Calculations with PET-OMAD-S in UPET gave the defect formation energy and maximum shift of a host atom of 9 point defects in crystals that contain arsenic, which are listed in the table.

```json
[
  {"crystal": "Ge5As3", "crystal structure": "Pm-3m", "defect": "As-on-Ge antisite (next to 6 Ge), cell of 32 atoms", "defect formation energy (eV)": -0.465, "max. shift of a host atom (Å)": 0.01},
  {"crystal": "AlGeAsSe", "crystal structure": "P4/mmm", "defect": "As-on-Ge antisite, cell of 32 atoms", "defect formation energy (eV)": 0.492, "max. shift of a host atom (Å)": 0.01},
  {"crystal": "AlGa4As5", "crystal structure": "I-4", "defect": "Li interstitial, cell of 31 atoms", "defect formation energy (eV)": -0.553, "max. shift of a host atom (Å)": 0.06},
  {"crystal": "GaIn6As7", "crystal structure": "Cm", "defect": "Ga interstitial, cell of 29 atoms", "defect formation energy (eV)": 1.540, "max. shift of a host atom (Å)": 0.10},
  {"crystal": "Ga4SbAs2P", "crystal structure": "P3m1", "defect": "As-on-Ga antisite (next to 3 As and 1 P), cell of 32 atoms", "defect formation energy (eV)": 1.739, "max. shift of a host atom (Å)": 0.12},
  {"crystal": "Ga4InAs2P3", "crystal structure": "R3m", "defect": "Ga vacancy (site 3 of 4), cell of 29 atoms", "defect formation energy (eV)": 3.253, "max. shift of a host atom (Å)": 0.25},
  {"crystal": "Ga3In4AsP6", "crystal structure": "Cm", "defect": "In vacancy (site 2 of 4), cell of 27 atoms", "defect formation energy (eV)": 4.034, "max. shift of a host atom (Å)": 0.31},
  {"crystal": "Ga5In3As8", "crystal structure": "Amm2", "defect": "Ga vacancy (site 1 of 3), cell of 31 atoms", "defect formation energy (eV)": 2.879, "max. shift of a host atom (Å)": 0.45},
  {"crystal": "Al2Ga2AsN3", "crystal structure": "Pm", "defect": "Al vacancy (3-fold site), cell of 31 atoms", "defect formation energy (eV)": 2.696, "max. shift of a host atom (Å)": 0.64}
]
```

The maximum shift of a host atom mostly rose with the defect formation energy across the table. Against this, the Ga vacancy in Ga4InAs2P3 had a higher defect formation energy than the Al vacancy in Al2Ga2AsN3 (3.253 eV and 2.696 eV), while its maximum shift of a host atom was smaller (0.25 Å and 0.64 Å). The defects were neutral, and their energies refer to atoms exchanged with the pure elements.